**Density and volume per atom of crystals that contain arsenic**

This table gives density and volume per atom for 7 crystals that contain arsenic. Calculations done in VASP at the PBEsol level. The mean atomic mass column comes from the formula, not from the calculations.

```
crystal,structure,mean atomic mass (u),density (g/cm³),volume per atom (Å³)
Ta2AsP,Cm,117,11.94,16.259
ZnCdSnPbAs4,I-4,100,6.13,27.209
GaInAsN,P3m1,68,6.10,18.624
Ga2InAs3,Imm2,80,5.43,24.411
Ca8Bi3AsO2,Amm2,75,4.99,25.075
Al3GaAsN3,Amm2,33,4.23,13.129
SrBiAsS6,P312,63,4.12,25.238
```

Crystals with a higher mean atomic mass mostly have a higher density too. Not without exceptions. Compare Ga2InAs3 and GaInAsN. Ga2InAs3 has the higher mean atomic mass, 80 u against 68 u. But its density is lower, 5.43 g/cm³ against 6.10 g/cm³. Density of Ga2InAs3 is lower than that of GaInAsN. This is despite its heavier atoms. The reason is the volume per atom: 24.411 Å³ for Ga2InAs3, 18.624 Å³ for GaInAsN. Density is mean atomic mass divided by that volume. For density, Ta2AsP is at the top with 11.94 g/cm³ and SrBiAsS6 at the bottom with 4.12 g/cm³.

The calculations say nothing about whether each crystal can be made. Some of them exist only on paper.